The table lists the band gaps of 8 crystals of space group R3m. The values were calculated with PBEsol in Quantum ESPRESSO. The mean atomic mass is not a calculated result. It follows from the chemical formula.

```
crystal     band gap (eV)  mean atomic mass (u)
Zr2Hf3B4N             0.0                  77.5
Ga5SbAs4              0.0                  77.0
CoPt2IrSi8            0.0                  72.2
Ga2In3AsP4            0.4                  68.3
MgGeSeS               0.8                  52.0
Al3InAsP3             1.2                  45.5
AlCuO2                0.0                  30.6
ZrSi2N4               2.1                  29.1
```

The table shows a tendency. The larger the band gap, the lower the mean atomic mass, in most cases. The tendency does not hold for Ga2In3AsP4 and AlCuO2. The band gap of Ga2In3AsP4 is larger: 0.4 eV against 0.0 eV. But its mean atomic mass is higher: 68.3 u against 30.6 u.

These calculations do not tell whether each crystal can be made. Some are known only on paper.